Calculated values of band gap and mean nearest-neighbour distance for films that contain scandium

The following table gives the band gap and mean nearest-neighbour distance for 8 films that contain scandium. These values come from LDA calculations carried out in the unnamed plane-wave code.

```
crystal          crystal structure                    film  band gap (eV)  mean nearest-neighbour distance (Å)
La2YScO6(010)                   Cm                   7.5 Å          3.059                                2.101
ScInO3(10-11)                  R-3                  13.2 Å          2.388                                2.018
ScInCdO4(11-20)                R3m                   6.8 Å          1.647                                2.048
Y2ScInN4(11-20)               R-3m                   6.7 Å          1.041                                2.135
YSc2In2N5(010)                Imm2                   6.9 Å          0.842                                2.240
Sc2SeS2(100)                 I-4m2                   7.5 Å          0.425                                2.450
ScN(001)                 rock salt                  11.3 Å          0.000                                2.165
CaScGe2(001)                     –  8 Å, Sc at the surface          0.000                                2.704
```

The 3 crystals that contain oxygen have a mean band gap of 2.365 eV, compared with 0.462 eV for the others. The mean nearest-neighbour distance mostly decreases as the band gap increases. Sc2SeS2(100) departs from this trend. Its band gap is larger than that of ScN(001) (0.425 eV against 0.000 eV), yet its mean nearest-neighbour distance is larger (2.450 Å against 2.165 Å).